**Table of work function, mean nearest-neighbour distance and density of states near the Fermi level for films that contain titanium**

This table contains work function, mean nearest-neighbour distance and density of states near the Fermi level of 12 films that contain titanium, computed at the r2SCAN level with the unnamed plane-wave code.

```
crystal,crystal structure,film,work function (eV),mean nearest-neighbour distance (Å),DOS within 0.2 eV of the Fermi level (states/eV per atom)
TiW(010),Cmmm,6.8 Å,4.738,2.6865,1.57
TiAlCu2(110),P4mm,6.2 Å,4.419,2.4732,0.69
TiSi2(100),Cmcm,7.0 Å,4.351,2.4562,0.54
Ti3Sn(10-10),P6_3/mmc,10.1 Å,4.340,2.8422,1.35
TiMo2Si6(001),C222,13.0 Å,4.294,2.4994,0.40
Ti2SiGe(010),C2/m,5.5 Å,4.111,2.6310,0.81
Ti2Mo2CN(100),I-4m2,6.4 Å,3.976,2.0070,0.72
TiTaNb2Ru4(010),–,"12 Å, Ti at the surface",3.609,2.6232,0.98
TiAl(010),C2/m,7.3 Å,3.446,2.6852,0.84
Ti2BC(100),–,"9 Å, Ti at the surface",3.088,2.0053,0.33
Ti2GaC(11-20),P6_3/mmc,7.6 Å,3.072,2.2066,0.73
Hf2TiCN2(010),Imm2,11.3 Å,2.585,2.1695,0.35
```

The highest density of states near the Fermi level in the table is found for TiW(010) (1.57 states/eV per atom), the lowest for Ti2BC(100) (0.33 states/eV per atom). In general, the mean nearest-neighbour distance is larger where the density of states near the Fermi level is higher. Not all crystals follow this pattern. For Ti2Mo2CN(100), the density of states near the Fermi level is 0.72 states/eV per atom and thus higher than the 0.40 states/eV per atom of TiMo2Si6(001), while the mean nearest-neighbour distance of Ti2Mo2CN(100) (2.0070 Å) is smaller than that of TiMo2Si6(001) (2.4994 Å). Among the listed crystals, 4 contain carbon. Their mean density of states near the Fermi level is 0.53 states/eV per atom, compared with 0.90 states/eV per atom for the rest.